Results for crystals that contain indium: minimum direct gaps

The table lists the minimum direct gaps of 10 crystals that contain indium, as calculated at the HSE03 level with VASP. Structural relaxation had been performed with PBE before the calculations reported here. The mean atomic mass was determined from the formula of each crystal, not from the calculations.

```
crystal	minimum direct gap (eV)	mean atomic mass (u)
Ga2InAs2P (P3m1)	0.4	72.51
ScGa2InO6 (R3)	4.0	39.52
Sc2InN3 (P-3m1)	3.1	41.13
AlInO3 (R-3c)	3.3	37.96
ScInN2 (Pmmn)	2.7	46.95
In3SbP2 (I-4m2)	0.3	88.03
InB2N3 (Cm)	3.5	29.74
YInN2 (P4/nmm)	1.6	57.94
Sc4InN5 (I4/m)	2.4	36.47
ScInN2 (P4/nmm)	1.5	46.95
```

A tendency is observed for the minimum direct gap to be smaller where the mean atomic mass is higher. ScGa2InO6 goes against this: its mean atomic mass is higher than that of Sc4InN5 (39.52 u against 36.47 u), yet its minimum direct gap is larger (4.0 eV against 2.4 eV).